**Films with (110) faces: calculated surface energy and density of states near the Fermi level**

Using FLEUR MaX-R8.1 at the PBEsol level, I obtained the surface energy and density of states near the Fermi level for 13 films with (110) faces, as tabulated below.

```
crystal      crystal structure    film  surface energy (J/m²)  DOS within 0.2 eV of the Fermi level (states/eV per atom)
Mo(110)                    bcc  11.1 Å                   3.19                                                      0.819
TaMo(110)            CsCl type  18.1 Å                   2.98                                                      0.764
VNi2(110)                 Immm  10.2 Å                   2.59                                                      0.919
AlRu(110)            CsCl type   8.4 Å                   2.53                                                      0.858
HfW(110)             CsCl type   7.0 Å                   2.38                                                      1.341
NiCu(110)               P4/mmm  14.0 Å                   2.30                                                      1.587
TaAl(110)               P4/mmm   7.9 Å                   2.27                                                      0.608
RuSi(110)            CsCl type   4.1 Å                   2.13                                                      0.796
WGe2(110)               I4/mmm  11.7 Å                   1.94                                                      0.604
ZrHfC2(110)             P4/mmm   9.3 Å                   1.91                                                      0.158
InN(110)             rock salt  11.5 Å                   1.68                                                      0.171
MgAu(110)            CsCl type   9.2 Å                   0.97                                                      0.331
In(110)                    bcc  13.2 Å                   0.46                                                      0.565
```

At the upper end of the surface energy values lies Mo(110) with 3.19 J/m². At the lower end lies In(110) with 0.46 J/m². I observe a tendency for the density of states near the Fermi level to increase along with the surface energy, with some exceptions.

An exception: Mo(110) has a higher surface energy than NiCu(110) (3.19 J/m² against 2.30 J/m²), yet its density of states near the Fermi level of 0.819 states/eV per atom is lower than the 1.587 states/eV per atom of NiCu(110). A nearly identical surface energy (2.30 J/m² for NiCu(110), 2.27 J/m² for TaAl(110)) does not imply a similar density of states near the Fermi level: the values are 1.587 states/eV per atom and 0.608 states/eV per atom.